Below you will find 15 crystals of space group C222 that contain silicon. Their lattice parameter b, volume per atom and lattice parameter c were computed with LDA in SIESTA 5.4.2. We list the mean atomic mass for reference. It is obtained from the formula alone.

| crystal | b (Å) | volume per atom (Å³) | mean atomic mass (u) | c (Å) |
|---|---|---|---|---|
| TiSi2O6 | 9.314 | 15.275 | 22 | 5.7839 |
| Si2GeO6 | 8.874 | 14.210 | 25 | 5.6448 |
| ZrSi2O6 | 9.796 | 16.723 | 27 | 5.9661 |
| Si2SnO6 | 9.238 | 15.550 | 30 | 5.8222 |
| Ti3VSi8 | 8.396 | 13.195 | 35 | 4.6827 |
| TiV2Si6 | 7.874 | 12.674 | 35 | 6.3495 |
| HfSi2O6 | 9.706 | 16.472 | 37 | 5.9319 |
| Ti3NbSi8 | 8.491 | 13.696 | 38 | 4.7477 |
| Ti3MoSi8 | 8.458 | 13.385 | 39 | 4.6918 |
| Ti2VMoSi8 | 8.424 | 13.058 | 39 | 4.6254 |
| TiNb2Si6 | 8.181 | 13.975 | 45 | 6.5321 |
| TiMo2Si6 | 7.986 | 13.210 | 45 | 6.4272 |
| Ti3TaSi8 | 8.481 | 13.648 | 46 | 4.7421 |
| Hf2TiSi6 | 8.366 | 14.870 | 64 | 6.6831 |
| TiTa2Si6 | 8.158 | 13.859 | 64 | 6.5151 |

Crystals with a larger volume per atom tend to have a larger lattice parameter b as well, though not in every case. Not every pair follows this. For TiNb2Si6 the volume per atom is 13.975 Å³ and the lattice parameter b is 8.181 Å. For Ti3MoSi8 they are 13.385 Å³ and 8.458 Å. So the larger volume per atom here comes with the smaller lattice parameter b. Another exception is Hf2TiSi6: it has a larger volume per atom than Ti3NbSi8 (14.870 Å³ versus 13.696 Å³), but its lattice parameter b is smaller (8.366 Å versus 8.491 Å). In the series Ti3VSi8 8.396 Å, Ti3NbSi8 8.491 Å, Ti3TaSi8 8.481 Å, only one element changes, moving down a group, but the lattice parameter b neither rises nor falls throughout.

LDA usually gives volumes slightly smaller than measured ones, and so densities slightly too high.